The table lists the density of states near the Fermi level, formation energy and density of 16 crystals that contain antimony, as calculated with LDA in CP2K 2026.2. Unlike the other columns, the mean atomic mass is derived directly from the formula rather than calculated.

| crystal | DOS within 0.2 eV of the Fermi level (states/eV per atom) | formation energy (eV/atom) | mean atomic mass (u) | density (g/cm³) |
|---|---|---|---|---|
| Co2SbP (P-6m2) | 0.7 | −0.23 | 67.65 | 8.2 |
| Mo2SbP (P-6m2) | 0.6 | −0.20 | 86.16 | 8.8 |
| CuSbSe2 (P3m1) | 0.5 | 0.02 | 85.81 | 5.8 |
| Sb2Te (P4/nmm) | 0.5 | 0.18 | 123.71 | 7.2 |
| Sb4As3I3 (C2/m) | 0.4 | 0.00 | 109.25 | 6.2 |
| In2SbN (P-4m2) | 0.4 | 0.16 | 91.35 | 6.5 |
| NiCuSb2 (P-3m1) | 0.4 | −0.10 | 91.44 | 8.6 |
| AlSb (I-4m2) | 0.4 | 0.05 | 74.37 | 5.5 |
| AlSb2P3 (I-4m2) | 0.3 | 0.14 | 60.57 | 4.1 |
| BSbN2 (R3m) | 0.2 | 0.12 | 40.15 | 6.3 |
| AlGa2SbN2 (P3m1) | 0.2 | −0.59 | 52.70 | 5.6 |
| GaInSbN (P3m1) | 0.2 | 0.01 | 80.08 | 6.3 |
| Ga3Sb2As2N3 (R3m) | 0.2 | −0.25 | 64.46 | 6.6 |
| Ga3BiSbP (P3m1) | 0.1 | −0.10 | 95.15 | 6.1 |
| Sb2As2Te3Se3 (Cm) | 0.1 | −0.06 | 101.31 | 6.3 |
| In5Sb4As (R3m) | 0.0 | −0.12 | 113.61 | 5.8 |

The formation energy ranges from −0.59 eV/atom for AlGa2SbN2 to 0.18 eV/atom for Sb2Te. The formation energy and the density vary largely independently of each other in the table. Averaged over the 4 crystals that contain gallium, the formation energy is −0.23 eV/atom, compared with 0.00 eV/atom for the rest of the table.

Calculations of this kind do not show whether all of these crystals can be made, and some of them exist only on paper.